**Data set on crystals of two elements: electron mean free path at 300 K, bulk modulus, basal-plane phonon-limited resistivity at 300 K and basal-plane product of resistivity and mean free path**

This section reports the electron mean free path at 300 K, bulk modulus, basal-plane phonon-limited resistivity at 300 K and basal-plane product of resistivity and mean free path of 11 crystals of two elements. The values were calculated with the unnamed plane-wave code, using PBEsol.

| crystal | electron mean free path at 300 K (nm) | bulk modulus (GPa) | basal-plane phonon-limited resistivity at 300 K (μΩ cm) | basal-plane product of resistivity and mean free path (×10⁻¹⁶ Ω m²) |
|---|---|---|---|---|
| V3Mo (P4/mmm) | 2.82 | 218.0 | 18.60 | 4.4 |
| TaRe2 (CdI2 type) | 4.82 | 324.5 | 13.00 | 5.4 |
| CuIr (WC type) | 3.71 | 266.8 | 17.22 | 5.9 |
| TiS (P4/nmm) | 2.34 | 102.0 | 29.67 | 5.9 |
| AlCu (R-3m) | 15.03 | 120.9 | 5.26 | 6.7 |
| NbW4 (R-3m) | 22.99 | 294.1 | 4.29 | 9.2 |
| Ti3Ru2 (I4/mmm) | 14.28 | 200.6 | 8.00 | 10.2 |
| CuIr2 (I4/mcm) | 1.73 | 283.8 | 163.65 | 12.2 |
| PtTe2 (CdI2 type) | 10.25 | 66.8 | 16.95 | 15.9 |
| NbC (NiAs type) | 3.42 | 315.8 | 50.57 | 15.9 |
| PdSe (NiAs type) | 4.21 | 131.9 | 46.38 | 16.3 |

When the bulk modulus is compared with the basal-plane product of resistivity and mean free path across the table, no systematic trend emerges. Of the crystals listed, TaRe2 has the highest bulk modulus, 324.5 GPa, and PtTe2 has the lowest bulk modulus, 66.8 GPa.